**Calculated distance to the site's neighbours and gap between filled and empty levels of point defects in crystals that contain magnesium**

Here are the calculated distance to the site's neighbours and gap between filled and empty levels of 11 point defects in crystals that contain magnesium. Method: HSE06, run in the unnamed code.

```json
[
  {"crystal": "BaMgF4", "crystal structure": "Cmc2_1", "defect": "6.25% Cl", "mean distance to neighbours (Å)": 2.3632, "gap between filled and empty levels (eV)": 7.8},
  {"crystal": "MgAl2O4", "crystal structure": "Cmcm", "defect": "2.5% S", "mean distance to neighbours (Å)": 2.2001, "gap between filled and empty levels (eV)": 6.2},
  {"crystal": "Mg2AlAgS4", "crystal structure": "I-42m", "defect": "Ca-doped, cell of 64 atoms", "mean distance to neighbours (Å)": 2.6692, "gap between filled and empty levels (eV)": 3.5},
  {"crystal": "MgTi2O5", "crystal structure": "Cmcm", "defect": "Se-doped, cell of 48 atoms", "mean distance to neighbours (Å)": 2.4518, "gap between filled and empty levels (eV)": 3.1},
  {"crystal": "MgCu2SiSe4", "crystal structure": "Pmn2_1", "defect": "Ge-doped, cell of 32 atoms", "mean distance to neighbours (Å)": 2.3750, "gap between filled and empty levels (eV)": 1.9},
  {"crystal": "La2MgGeO6", "crystal structure": "R-3", "defect": "Bi-doped, cell of 70 atoms", "mean distance to neighbours (Å)": 2.1413, "gap between filled and empty levels (eV)": 1.4},
  {"crystal": "MgSiO3", "crystal structure": "C2/c", "defect": "25% Sb", "mean distance to neighbours (Å)": 1.9928, "gap between filled and empty levels (eV)": 1.3},
  {"crystal": "MgBi2O6", "crystal structure": "P4_2/mnm", "defect": "6.25% As", "mean distance to neighbours (Å)": 1.8664, "gap between filled and empty levels (eV)": 1.2},
  {"crystal": "Mg3BN3", "crystal structure": "P6_3/mmc", "defect": "Ge-doped, cell of 56 atoms", "mean distance to neighbours (Å)": 1.7513, "gap between filled and empty levels (eV)": 1.2},
  {"crystal": "MgPb5Se4S2", "crystal structure": "C2/m", "defect": "Sn-doped, cell of 48 atoms", "mean distance to neighbours (Å)": 3.0453, "gap between filled and empty levels (eV)": 1.1},
  {"crystal": "MgTiNi2Sb2", "crystal structure": "I-42d", "defect": "6.25% Te", "mean distance to neighbours (Å)": 2.8274, "gap between filled and empty levels (eV)": 0.0}
]
```

The largest distance to the site's neighbours is found for Sn-doped MgPb5Se4S2 (3.0453 Å), the smallest distance to the site's neighbours for Ge-doped Mg3BN3 (1.7513 Å). Knowing the gap between filled and empty levels of a crystal here does not tell much about its distance to the site's neighbours. For the 5 crystals that contain oxygen, the distance to the site's neighbours averages 2.1305 Å. The remaining crystals average 2.5052 Å.